Below are the effective electron mass and minimum direct gap of 8 crystals of four elements. These were computed, not measured. We used PW91 as run in GPAW 26.7.0. The crystal structures had been relaxed with r2SCAN before these calculations.

```
crystal,structure,electron mass (mₑ),minimum direct gap (eV)
Zn4TeSeS2,Cm,0.130,0.9
CaMg2CdTe4,Cm,0.184,1.8
CaMg2CdSe4,Cm,0.194,2.0
Hg2PbTe2Se,Imm2,0.213,0.5
Mg4TeSeS2,Cm,0.237,2.0
CaMg2CdS4,Cm,0.260,2.6
CaMg2CdO4,Cm,0.329,2.0
Cs2SrV4O12,P4/mmm,2.287,2.6
```

Minimum direct gap and effective electron mass tended to rise together. A larger minimum direct gap usually came with a larger effective electron mass. Compare CaMg2CdTe4 with Hg2PbTe2Se. The minimum direct gap of CaMg2CdTe4 was 1.8 eV, that of Hg2PbTe2Se was 0.5 eV. The effective electron mass came to 0.184 mₑ and 0.213 mₑ. So the effective electron mass of CaMg2CdTe4 was smaller, against the tendency. In CaMg2CdO4 0.329 mₑ, CaMg2CdS4 0.260 mₑ, CaMg2CdSe4 0.194 mₑ, CaMg2CdTe4 0.184 mₑ, one element moved down its group. The effective electron mass fell without a break. The mean effective electron mass was 0.241 mₑ for the 5 crystals that contain magnesium. It was 0.877 mₑ for all other crystals. The effective electron mass ranged from 0.130 mₑ for Zn4TeSeS2 to 2.287 mₑ for Cs2SrV4O12.